Crystals that contain chlorine: electronic permittivity, heat capacity at 300 K and shear modulus from calculation

The values in the table are the electronic permittivity, heat capacity at 300 K and shear modulus of 7 crystals that contain chlorine, each calculated with PBEsol in VASP.

| crystal | structure | electronic relative permittivity | isobaric heat capacity at 300 K (J/(K·mol of atoms)) | shear modulus (GPa) |
|---|---|---|---|---|
| K4BrCl3 | Pm-3m | 2.440 | 26 | 9 |
| RbCl | CsCl type | 2.752 | 27 | 12 |
| CsK3Cl4 | Pm-3m | 2.407 | 26 | 9 |
| KCl | rock salt | 2.385 | 26 | 10 |
| BaCl2 | fluorite | 3.020 | 25 | 13 |
| CaCl2 | Pnnm | 2.854 | 24 | 12 |
| LiCl | rock salt | 3.082 | 24 | 24 |

Among these crystals, LiCl had the highest electronic permittivity, at 3.082, and KCl the lowest, at 2.385. Broadly, the crystals with the higher shear moduli were also those with the higher electronic permittivities. Not every pair followed this tendency. KCl had the higher shear modulus (10 GPa against 9 GPa for K4BrCl3), yet its electronic permittivity was lower: 2.385 against 2.440.